For 19 crystals of space group Cm, the density, formation energy and volume per atom given below were calculated with PBE using VASP 6.6.1. The mean atomic mass was obtained from the chemical formula rather than from the calculations.

```
crystal        density (g/cm³)  mean atomic mass (u)  formation energy (eV/atom)  volume per atom (Å³)
Cd3Pb3Te3Se2S              7.4                127.64                     -0.4086                 28.73
TiWSnTe6                   7.0                124.00                     -0.2370                 29.45
Sn3Pb3TeSe2S3              6.6                113.29                     -0.4549                 28.38
HfTaC2                    13.5                 95.87                     -0.8621                 11.81
GaBSb2                     6.6                 81.01                      0.4966                 20.46
Hf2TiPb3O9                 9.3                 78.03                     -2.4915                 13.99
ZrHfN2                    10.4                 74.43                     -1.7641                 11.90
ZrHfC2                     9.5                 73.43                     -0.9671                 12.80
AlIn3As2P2                 4.6                 72.90                     -0.3024                 26.31
MgCd5S6                    4.2                 64.89                     -0.7648                 25.55
La2LuYO6                   7.1                 63.77                     -3.4795                 14.84
ZnCdSn2O4                  5.3                 59.90                     -1.1538                 18.67
Si3Ge2Sn                   4.0                 58.04                      0.1022                 23.83
Al2GaBAs4                  4.2                 54.27                     -0.0570                 21.58
CdSiGe2S5                  4.0                 49.56                     -0.2589                 20.82
Si3GeSnC                   4.1                 47.93                      0.3807                 19.31
Y2VGaO7                    4.2                 37.32                     -2.8684                 14.81
Mg2Zn2CdO5                 4.7                 37.18                     -1.8227                 13.09
Mg10Al3Cd                  2.4                 31.17                     -0.0072                 21.74
```

Comparing any two crystals, the one with the higher density usually has the higher mean atomic mass too. The tendency does not hold for ZrHfN2 and TiWSnTe6. Although ZrHfN2 has the higher density, 10.4 g/cm³ compared with 7.0 g/cm³, its mean atomic mass of 74.43 u is lower than the 124.00 u of TiWSnTe6. Density is the ratio of mean atomic mass to volume per atom. The atoms of TiWSnTe6 are heavier than those of ZrHfN2, but the volume per atom is larger by more: 29.45 Å³ against 11.90 Å³. Hence TiWSnTe6 is the less dense crystal. Another exception is ZrHfC2 compared with Sn3Pb3TeSe2S3. Although ZrHfC2 has the higher density, 9.5 g/cm³ against 6.6 g/cm³ for Sn3Pb3TeSe2S3, it has a lower mean atomic mass: 73.43 u against 113.29 u. The volume per atom of Sn3Pb3TeSe2S3 is 28.38 Å³, compared with 12.80 Å³ for ZrHfC2. This explains why Sn3Pb3TeSe2S3 is less dense despite its heavier atoms, because density equals mean atomic mass divided by volume per atom. PBE usually gives volumes slightly larger than measured, and so densities slightly too low.